Calculations with MACE-MPA-0 in MACE give the shear modulus and elastic constant C12 of the 7 crystals that contain niobium listed in the table below.

| crystal | structure | shear modulus (GPa) | C12 (GPa) |
|---|---|---|---|
| CaNbAsO6 | P312 | 47 | 110.60 |
| NbC | zinc blende | 34 | 112.82 |
| TiNbAl2Co8 | R3m | 67 | 144.72 |
| Zr5NbN6 | P-3m1 | 116 | 169.78 |
| Nb4VAlN6 | P3m1 | 96 | 200.61 |
| TiNbAsC | P4/mmm | 93 | 208.88 |
| NbIr3 | Cu3Au type | 202 | 258.98 |

As a broad tendency, the crystals with the higher shear modulus are also those with the higher elastic constant C12, but the tendency admits exceptions. Exceptions exist, and Zr5NbN6 and TiNbAsC provide one. Although Zr5NbN6 has the higher shear modulus of the two, 116 GPa against 93 GPa, its elastic constant C12 of 169.78 GPa is lower than that of TiNbAsC, 208.88 GPa. The highest shear modulus in the table belongs to NbIr3 (202 GPa), the lowest to NbC (34 GPa). Whether all of these crystals can be made is not something a calculation of this kind can show, and some are known only on paper.